**The formation energy and net spin moment per atom outside the frozen 4f shells of crystals of space group R-3m from calculation**

We calculated the formation energy and net spin moment per atom outside the frozen 4f shells of 9 crystals of space group R-3m with PBE, using VASP, and collected the results in the table below.

| crystal | formation energy (eV/atom) | net moment per atom, without frozen 4f (μB) |
|---|---|---|
| Ho2Ga6CoSi4 | -0.28 | 0.000 |
| Dy2Cr15Si2 | 0.12 | 0.000 |
| Nd2Zn2Co5 | -0.12 | 0.000 |
| Dy2V12Co5 | 0.08 | 0.124 |
| SmCdCoCu4 | -0.09 | 0.130 |
| CaTb2Mg2Mn13 | 0.18 | 0.591 |
| Sm2Ga2Co15 | -0.10 | 1.097 |
| Sm2Ga2Fe15C3 | -0.11 | 1.362 |
| Nd2Ga2Fe15 | 0.00 | 1.563 |

We found no systematic connection between the net spin moment per atom outside the frozen 4f shells and the formation energy here. Grouping the crystals showed a mean formation energy of -0.12 eV/atom for the 4 that contain gallium, against 0.03 eV/atom for all others. Calculations of this kind did not establish whether all of these crystals can be made, and some exist only on paper.